**Calculated change in volume per atom, distance to the site's neighbours and substitution energy for point defects in crystals that contain tungsten**

Values of change in volume per atom, distance to the site's neighbours and substitution energy for 13 point defects in crystals that contain tungsten follow. They were calculated with PET-OMat-S+D3(BJ) in UPET 0.3.1.

| crystal | crystal structure | defect | change in volume (%) | mean distance to neighbours (Å) | substitution energy (eV) |
|---|---|---|---|---|---|
| WMoSe4 | P-6m2 | Bi-doped, +2.4% biaxial strain in the (0001) plane, cell of 24 atoms | 1.551 | 2.8049 | 4.4 |
| WMoSe2S2 | P-6m2 | Ga-doped, cell of 24 atoms | 0.781 | 2.5835 | 3.6 |
| W4Te3S5 | P3m1 | Nb-doped, cell of 36 atoms | 0.125 | 2.4814 | -1.2 |
| W4SeS7 | P3m1 | Nb-doped, cell of 48 atoms | 0.305 | 2.4479 | -0.8 |
| WMo3Se6S2 | Cm | Bi-doped, cell of 24 atoms | 4.861 | 2.7644 | 5.1 |
| W3MoSe3S5 | Cm | As-doped, cell of 24 atoms | -0.567 | 2.5663 | 1.1 |
| W3MoSe2S6 | Pm | Br-doped, cell of 24 atoms | 1.327 | 2.6147 | 1.1 |
| W4TeSe7 | P3m1 | Sb-doped, cell of 48 atoms | 0.612 | 2.7418 | 1.6 |
| W2TeSe3 | P3m1 | Bi-doped, cell of 24 atoms | 0.449 | 2.8721 | 1.1 |
| W2Se3S | P3m1 | Br-doped, cell of 24 atoms | 1.429 | 2.6090 | 1.3 |
| WMo3S8 | Pmm2 | Cr-doped, cell of 24 atoms | -1.457 | 2.3183 | 0.7 |
| WMoS4 | P-6m2 | Nb-doped, +2% biaxial strain in the (0001) plane, cell of 24 atoms | -0.451 | 2.4533 | -0.6 |
| WMo3Se3S5 | Cm | Cr-doped, cell of 24 atoms | -0.954 | 2.3776 | 0.7 |

The highest substitution energy belongs to Bi-doped WMo3Se6S2, at 5.1 eV. The lowest substitution energy belongs to Nb-doped W4Te3S5, at -1.2 eV. Change in volume per atom and substitution energy tend to rise together. Nb-doped W4Te3S5 is an exception: its change in volume per atom is larger than that of Cr-doped WMo3S8 (0.125 % against -1.457 %), yet its substitution energy is lower (-1.2 eV against 0.7 eV). Likewise, Nb-doped W4SeS7 has a larger change in volume per atom than As-doped W3MoSe3S5 (0.305 % against -0.567 %), and its substitution energy (-0.8 eV) is nonetheless lower than that of As-doped W3MoSe3S5 (1.1 eV). Mean substitution energy: 1.9 eV for the 10 crystals that contain selenium, -0.4 eV for the rest.

All defects are neutral. Their energies are for atoms exchanged with the pure elements.